**Table of volume per atom, longitudinal speed of sound and minimum optical phonon frequency for crystals that contain phosphorus**

Calculations with PBEsol in the unnamed code give the volume per atom, longitudinal speed of sound and minimum optical phonon frequency of the 13 crystals that contain phosphorus shown in the table.

\begin{tabular}{lrrrr}
\hline
crystal & structure & volume per atom (Å³) & longitudinal speed of sound (km/s) & min. optical phonon at Γ (cm⁻¹) \\
\hline
TaNbP2 & Pmma & 15.7 & 5.66 & -43.04 \\
Cd2PCl & R3m & 27.2 & 3.19 & 33.22 \\
In5Sb2P3 & I-4m2 & 28.8 & 4.12 & 33.76 \\
CsCd4P3 & R-3m & 25.3 & 3.69 & 37.13 \\
AlGa3Sb3P & Pmm2 & 26.3 & 4.55 & 47.45 \\
In2CuPSe2 & I-4m2 & 24.5 & 4.24 & 48.77 \\
AlGa2In3P6 & C222 & 22.7 & 5.49 & 72.58 \\
Al3BAsP3 & Pmm2 & 18.6 & 7.48 & 79.21 \\
Ca3Ag3As2P & P-6 & 20.1 & 4.79 & 80.53 \\
AlGa2AsP2 & C222\_1 & 21.0 & 5.99 & 84.61 \\
In2AsP & R-3m & 21.4 & 4.31 & 97.48 \\
B6Sb5P & P31m & 16.6 & 6.44 & 97.61 \\
BeAl2SiP4 & I-42m & 18.5 & 8.24 & 153.55 \\
\hline
\end{tabular}

BeAl2SiP4 has the highest longitudinal speed of sound in the table, at 8.24 km/s, and Cd2PCl the lowest, at 3.19 km/s. Volume per atom and longitudinal speed of sound tend to move in opposite directions, a larger volume per atom mostly going with a lower longitudinal speed of sound. Al3BAsP3 departs from this: its volume per atom is larger than that of TaNbP2 (18.6 Å³ against 15.7 Å³), yet its longitudinal speed of sound is higher (7.48 km/s against 5.66 km/s).

In the table, negative phonon frequencies denote imaginary frequencies, which indicate that the structure is not stable in this form.